This table holds calculated values of the Debye temperature, static permittivity, lattice thermal conductivity at 300 K and Young's modulus for 7 crystals that contain magnesium. All calculations used PBEsol and were run in Quantum ESPRESSO.

```
crystal  structure  elastic Debye temperature (K)  static relative permittivity  lattice thermal conductivity at 300 K (W/(m K))  Young's modulus (GPa)
MgSe      wurtzite                            237                             7                                               17                  39.42
MgZnO2         R3m                            461                             8                                               41                 113.92
MgZnO2        P3m1                            463                             8                                               40                 114.87
MgO       wurtzite                            558                             6                                               96                 109.54
MgS      rock salt                            574                            15                                               18                 133.56
Mg3ZnO4      Pm-3m                            777                            13                                               21                 271.07
MgAl2O4     spinel                            824                             8                                               34                 251.62
```

The highest static permittivity belongs to MgS, at 15. The lowest belongs to MgO, at 6. In most cases, the crystal with the higher static permittivity also has the higher Young's modulus. Against the tendency, the Young's modulus of MgSe is lower than that of MgO (39.42 GPa against 109.54 GPa), even though MgSe has the higher static permittivity (7 against 6).